We calculated the formation energy and minimum direct gap of 12 crystals of four elements with PBEsol in GPAW, and the table collects the results. The mean atomic mass is not a result of the calculations. It follows from the formula.

| crystal | formation energy (eV/atom) | mean atomic mass (u) | minimum direct gap (eV) |
|---|---|---|---|
| Pb6Te2SeS3 (P3m1) | −0.327 | 139.46 | 0.7 |
| CsRbTeI6 (F-43m) | −1.025 | 123.04 | 1.5 |
| CsKPb2Cl6 (P4/mmm) | −1.500 | 79.91 | 1.8 |
| BaHf2SnO6 (P4/mmm) | −2.910 | 70.90 | 3.1 |
| CdPbSe2O6 (Pm) | −0.978 | 57.35 | 3.0 |
| GaB3SbAs3 (Pmm2) | 0.130 | 56.08 | 0.3 |
| ScInPN (R3m) | −0.649 | 51.19 | 0.7 |
| MgZr2PbO6 (R3m) | −2.691 | 50.99 | 2.8 |
| MgHfTiO5 (C2/m) | −3.165 | 41.33 | 3.0 |
| CsKAs2F12 (P-1) | −2.434 | 34.36 | 5.4 |
| Sc2Al2InN5 (Immm) | −1.178 | 32.87 | 1.5 |
| TiNbAlO6 (P4_2nm) | −2.932 | 29.31 | 1.9 |

Crystals with a higher formation energy mostly have a smaller minimum direct gap. The tendency does not hold for CdPbSe2O6 and CsKPb2Cl6. Although CdPbSe2O6 has the higher formation energy, −0.978 eV/atom compared with −1.500 eV/atom, its minimum direct gap of 3.0 eV is larger than the 1.8 eV of CsKPb2Cl6.

Of the crystals listed, 5 contain oxygen. Their mean formation energy is −2.535 eV/atom, compared with −0.998 eV/atom for the others. The formation energy ranges from −3.165 eV/atom for MgHfTiO5 to 0.130 eV/atom for GaB3SbAs3.